We computed density, density of states near the Fermi level and volume per atom with PBE in VASP for 8 crystals of two elements, and the table gives the results.

| crystal | density (g/cm³) | DOS within 0.2 eV of the Fermi level (states/eV per atom) | volume per atom (Å³) |
|---|---|---|---|
| ScTa (P4/mmm) | 9.264 | 1.3 | 20.2 |
| LuPb2 (I4/mmm) | 11.305 | 0.9 | 28.9 |
| TaW3 (Ama2) | 18.012 | 0.6 | 16.9 |
| HfCd (P4/nmm) | 11.072 | 0.6 | 21.8 |
| TlPb2 (P6/mmm) | 10.693 | 0.5 | 32.0 |
| InSn5 (F222) | 6.917 | 0.5 | 28.3 |
| Ag4Sn (Ccce) | 8.676 | 0.4 | 21.1 |
| Si3C (C2) | 2.647 | 0.3 | 15.1 |

At one end of the density range we find TaW3 with 18.012 g/cm³, and at the other end Si3C with 2.647 g/cm³. There is a clear tendency in the table for a higher density to come with a higher density of states near the Fermi level. Look at TaW3 and ScTa to see that the rule is not strict: TaW3 has a higher density (18.012 g/cm³ against 9.264 g/cm³), but a lower density of states near the Fermi level (0.6 states/eV per atom against 1.3 states/eV per atom).